We start from 12 crystals that contain selenium. For each of them the table gives the band gap, formation energy, density and volume per atom, calculated at the HSE06 level with the unnamed code.

| crystal | structure | band gap (eV) | formation energy (eV/atom) | density (g/cm³) | volume per atom (Å³) |
|---|---|---|---|---|---|
| Ca6SeS5 | P-62m | 3.572 | −2.2155 | 2.8 | 23.95 |
| LiAlCd2Se4 | I-42m | 2.632 | −1.0018 | 4.6 | 26.05 |
| Li2TaNbSe6 | R3 | 1.275 | −0.8700 | 5.7 | 22.11 |
| GaCuSeS | Cc | 1.735 | −0.6815 | 4.9 | 20.49 |
| MgAg2GeSe2S2 | Fmm2 | 1.431 | −0.5896 | 4.6 | 24.28 |
| Al4HgAs4Se | R3m | 1.908 | −0.5697 | 4.8 | 23.97 |
| Cd4HgTe4Se | R3m | 0.770 | −0.5580 | 6.0 | 34.03 |
| CdSn4Se5 | I4/m | 0.350 | −0.4315 | 6.1 | 26.61 |
| AlInSe2 | P4/mmm | 0.000 | −0.4043 | 5.5 | 22.73 |
| PbSeS | P4/mbm | 0.382 | −0.3329 | 6.9 | 25.42 |
| GeSe2 | P3_121 | 2.114 | −0.2115 | 4.6 | 27.59 |
| Ge2Se3S | Fmm2 | 0.000 | 0.0437 | 5.1 | 22.26 |

- We looked for a link between the formation energy and the volume per atom in this table and found none that is clear.
- No crystal in the table exceeds Cd4HgTe4Se in volume per atom (34.03 Å³), and none falls below GaCuSeS (20.49 Å³).
- Averaged over the 3 crystals that contain cadmium, the volume per atom is 28.90 Å³. For the remaining crystals the average is 23.64 Å³.